A look at crystals of space group P4/mmm through their density of states near the Fermi level and Fermi velocity

Using Elk and the LDA method, we computed the density of states near the Fermi level and Fermi velocity for 6 crystals of space group P4/mmm, and the table gathers them in one place. The crystal structures used here had been relaxed beforehand with a different method, r2SCAN. The mean atomic mass was not computed in the calculations but derived from the formula.

<table>
<tr><th>crystal</th><th>DOS within 0.2 eV of the Fermi level (states/eV per atom)</th><th>mean atomic mass (u)</th><th>mean Fermi velocity (×10⁵ m/s)</th></tr>
<tr><td>TaCo2Ir</td><td>0.8</td><td>122.8</td><td>3.103</td></tr>
<tr><td>TiAl2Co</td><td>0.8</td><td>40.2</td><td>3.112</td></tr>
<tr><td>TiAl2Pt</td><td>0.4</td><td>74.2</td><td>3.691</td></tr>
<tr><td>TiAl2Ni</td><td>0.5</td><td>40.1</td><td>3.824</td></tr>
<tr><td>Zn2CuPd</td><td>0.3</td><td>75.2</td><td>8.671</td></tr>
<tr><td>CuAg</td><td>0.3</td><td>85.7</td><td>9.931</td></tr>
</table>

On the whole, the Fermi velocity and the density of states near the Fermi level move in opposite directions: where the Fermi velocity is higher, the density of states near the Fermi level is usually lower. One exception is TiAl2Ni. Its Fermi velocity of 3.824 ×10⁵ m/s is higher than the 3.691 ×10⁵ m/s of TiAl2Pt, but its density of states near the Fermi level, at 0.5 states/eV per atom, is higher than that of TiAl2Pt, at 0.4 states/eV per atom.